On the band gaps of crystals with the cubic perovskite structure that contain oxygen

We consider here 10 crystals with the cubic perovskite structure that contain oxygen, whose band gaps were computed with G0W0@PBEsol in VASP 6.6.1 and are listed in the table that follows. All structures had been relaxed beforehand at the PBE level. The mean atomic mass depends only on the formula and is therefore not a calculated quantity.

| crystal | band gap (eV) | mean atomic mass (u) |
|---|---|---|
| LaAlO3 | 4.790 | 42.78 |
| SnPbO3 | 2.140 | 74.78 |
| BaTiO3 | 3.119 | 46.64 |
| PbTiO3 | 3.086 | 60.61 |
| BaZrO3 | 4.659 | 55.31 |
| SrSnO3 | 2.445 | 50.87 |
| CaTiO3 | 3.425 | 27.19 |
| SrZrO3 | 4.994 | 45.37 |
| KTaO3 | 3.284 | 53.61 |
| CaZrO3 | 4.972 | 35.86 |

On the whole, crystals with a higher mean atomic mass have a smaller band gap, though the tendency is not without exceptions. Compare BaZrO3 with BaTiO3. With 55.31 u against 46.64 u, BaZrO3 has a higher mean atomic mass, yet its band gap of 4.659 eV is larger than the 3.119 eV of BaTiO3.

At 4.994 eV, the band gap of SrZrO3 is the largest in the table, whereas that of SnPbO3, at 2.140 eV, is the smallest. No monotonic trend in band gap is seen in the series CaZrO3 4.972 eV, SrZrO3 4.994 eV, BaZrO3 4.659 eV, although only one element changes, moving down its group. The 3 crystals that contain zirconium have a mean band gap of 4.875 eV, the remainder one of 3.184 eV.